For 8 crystals of four elements, Young's modulus, density, minimum optical phonon frequency and mean nearest-neighbour distance were computed with UPET at the PET-OMat-S level and are collected below.

```
crystal     structure  Young's modulus (GPa)  density (g/cm³)  min. optical phonon at Γ (cm⁻¹)  mean nearest-neighbour distance (Å)
MgZnFeNi         Pmm2                     98            6.256                               98                               2.6041
MnCoNiPd         Pmmm                    194            9.249                              143                               2.5867
Ga2InAs2P       I-4m2                     85            4.894                               56                               2.4891
Zn2Cd3SeS4        R3m                     56            4.595                               31                               2.4816
MnFeCo3Ni3       Pmm2                    207            8.672                              150                               2.4793
Ta3Al2W3C4      P-3m1                    305           12.741                               45                               2.2686
Hf4TiNbN6        P3m1                    349           11.556                               70                               2.2279
FeCo2PdB4          Pm                    280            7.932                              146                               1.9679
```

Densities range from 4.595 g/cm³ for Zn2Cd3SeS4 to 12.741 g/cm³ for Ta3Al2W3C4. In general, Young's modulus and density rise together in this set. This does not hold for FeCo2PdB4 and MnCoNiPd: FeCo2PdB4 has the higher Young's modulus (280 GPa against 194 GPa), but its density is lower (7.932 g/cm³ against 9.249 g/cm³).